### Substitution energy and maximum gap near the Fermi level for a set of magnesium-doped crystals

Calculations with PBE in VASP provide the substitution energy and maximum gap near the Fermi level of the 15 magnesium-doped crystals shown in the table below.

| crystal | crystal structure | defect | substitution energy (eV) | max. gap near the Fermi level (eV) |
|---|---|---|---|---|
| CuAg3Cl4 | P-43m | Mg-doped, cell of 32 atoms | −2.057 | 0.41 |
| Ga2InN3 | P6_3mc | Mg-doped, cell of 36 atoms | 0.576 | 0.61 |
| Ag3Br2Cl | P-3m1 | Mg-doped, cell of 24 atoms | −1.657 | 0.69 |
| GaInP2 | P-4m2 | Mg-doped, cell of 32 atoms | 0.077 | 0.87 |
| GaInSeS | – | Mg-doped, sheet, cell of 36 atoms | −0.208 | 0.90 |
| Sc3InN4 | Pmm2 | Mg-doped, +2% biaxial strain in the (001) plane, cell of 32 atoms | 3.137 | 1.35 |
| AlAgO2 | R-3m | Mg-doped, cell of 28 atoms | 2.323 | 1.58 |
| LiSnCl3 | R3c | Mg-doped, cell of 30 atoms | 1.275 | 2.43 |
| NaYS2 | R-3m | Mg-doped, cell of 28 atoms | 3.915 | 2.43 |
| NaLiNb2O6 | R3 | Mg-doped, cell of 40 atoms | −0.241 | 2.89 |
| LiC | Immm | Mg-doped, −1% biaxial strain in the (001) plane, cell of 64 atoms | 1.188 | 3.13 |
| LiNbO3 | R3c | Mg-doped, cell of 40 atoms | 0.083 | 3.17 |
| Al5GaN6 | P31m | Mg-doped, cell of 36 atoms | 3.289 | 3.48 |
| LuY2ScO6 | P3m1 | Mg-doped, cell of 40 atoms | 4.671 | 3.82 |
| ScB3O6 | C2 | Mg-doped, cell of 40 atoms | 4.274 | 4.51 |

Mg-doped LuY2ScO6 stands at the upper end of the range, with a substitution energy of 4.671 eV, and Mg-doped CuAg3Cl4 at the lower end, with −2.057 eV. The maximum gap near the Fermi level and the substitution energy rise together in most cases, though not in every pair of crystals. One departure concerns Mg-doped LiNbO3 and Mg-doped Sc3InN4. With a maximum gap near the Fermi level of 3.17 eV, Mg-doped LiNbO3 exceeds Mg-doped Sc3InN4 (1.35 eV), while its substitution energy, at 0.083 eV, is lower than that of Mg-doped Sc3InN4, at 3.137 eV. Of the crystals in the table, 3 contain scandium. Their mean substitution energy is 4.027 eV, while that of the remaining crystals is 0.714 eV.

Only neutral defects are treated here, and their energies are referenced to the pure elements with which atoms are exchanged.